## Crystals of three elements: maximum zone-centre phonon frequency without LO shift and band gap

The maximum zone-centre phonon frequency without LO shift and band gap shown here were obtained from PBEsol+D3(BJ) calculations in SIESTA 5.4.2 for 11 crystals of three elements.

| crystal | max. phonon at Γ, no LO shift (cm⁻¹) | band gap (eV) |
|---|---|---|
| Bi2Te2S (R-3m) | 198.97 | 0.0 |
| In2PBr (Pmn2_1) | 320.75 | 0.6 |
| ZnSnO3 (R32) | 642.64 | 1.0 |
| AlIn5P6 (P3m1) | 441.89 | 1.1 |
| LuAl3O6 (R3) | 755.18 | 5.0 |
| Hg5SeS4 (I-4m2) | 288.26 | 0.0 |
| Ag4SO (P-43m) | 557.57 | 0.9 |
| Ga2SeS (R3m) | 342.75 | 1.1 |
| Zn2BrCl3 (P-6m2) | 297.14 | 0.7 |
| Li3SbO4 (P-43m) | 728.61 | 3.3 |
| In2SeS (R3m) | 274.85 | 0.5 |

The highest maximum zone-centre phonon frequency without LO shift in the table was found for LuAl3O6, at 755.18 cm⁻¹, while the lowest maximum zone-centre phonon frequency without LO shift was that of Bi2Te2S, at 198.97 cm⁻¹. When the crystals were compared, those with a higher maximum zone-centre phonon frequency without LO shift mostly also had a larger band gap. An exception to this was Ag4SO: its maximum zone-centre phonon frequency without LO shift (557.57 cm⁻¹) was higher than that of Ga2SeS (342.75 cm⁻¹), but its band gap (0.9 eV) was smaller than that of Ga2SeS (1.1 eV). For the 4 crystals that contain oxygen, the mean maximum zone-centre phonon frequency without LO shift came to 671.00 cm⁻¹, compared with 309.23 cm⁻¹ for all the others.